In the table below are the defect formation energy, outward shift of the neighbours, density of states near the Fermi level and maximum shift of a host atom of 17 point defects in crystals that contain tellurium. These values were not taken from elsewhere but calculated by us with PBE+D3(BJ) in VASP.

```
crystal	crystal structure	defect	defect formation energy (eV)	mean outward shift of neighbours (Å)	DOS within 0.4 eV of the Fermi level (states/eV per atom)	max. shift of a host atom (Å)
Hf4Te3Se3S2	P3m1	Te vacancy (site 3 of 3), cell of 35 atoms	2.680	0.31	0.314	0.3
TiMoTeS3	P3m1	Te-on-Mo antisite, cell of 24 atoms	4.230	0.29	0.487	0.3
Hf3Ti2Te4Se6	P3m1	Hf vacancy (site 3 of 3), cell of 44 atoms	4.368	0.26	0.307	0.7
TaNbTe2S2	P-6m2	Te-on-Nb antisite, cell of 24 atoms	4.484	0.17	0.628	0.2
NiPtTe2	R3m	Te-on-Pt antisite, cell of 28 atoms	0.997	0.17	0.506	0.3
Hf2Te2SeS	P3m1	S vacancy, cell of 23 atoms	4.528	0.05	0.360	0.1
BiSb3Te6	Cm	Bi-on-Sb antisite (site 3 of 3), cell of 30 atoms	-0.233	0.05	0.184	0.1
ZrHfTeS3	P3m1	S vacancy (site 2 of 3), cell of 23 atoms	4.012	0.03	0.361	0.0
Pt3Te2Se4	P-3m1	Pt vacancy (next to 3 Se and 3 Te), cell of 35 atoms	2.029	0.02	0.360	0.2
Pt3TeSe5	P3m1	Se vacancy (site 1 of 5), cell of 35 atoms	1.994	0.01	0.318	0.1
ZrSnTe4	P2/m	Te-on-Sn antisite, cell of 24 atoms	0.553	0.00	0.481	0.0
NbTeSe	Cm	Se-on-Te antisite (site 1 of 3), cell of 27 atoms	-0.656	-0.01	0.429	0.0
ZrHfTe2Se2	P2/m	Hf-on-Zr antisite, cell of 24 atoms	0.143	-0.02	0.237	0.0
Pt3TeSe2S3	Cm	Se vacancy (site 2 of 2), cell of 26 atoms	1.823	-0.04	0.295	0.1
TiSnTeS3	P3m1	Ti vacancy, cell of 23 atoms	4.117	-0.05	0.188	0.3
Hf2Te3Se	P3m1	Hf vacancy (next to 6 Te), cell of 23 atoms	3.553	-0.13	0.483	0.2
CdGe2SnTe2	R3m	Ge vacancy (next to 1 Cd and 3 Ge), cell of 23 atoms	1.081	-0.47	0.374	0.6
```

Knowing the density of states near the Fermi level of a crystal in this table tells us little about its outward shift of the neighbours.

Each defect is treated as neutral, and its energy is calculated for atoms exchanged with the pure elements.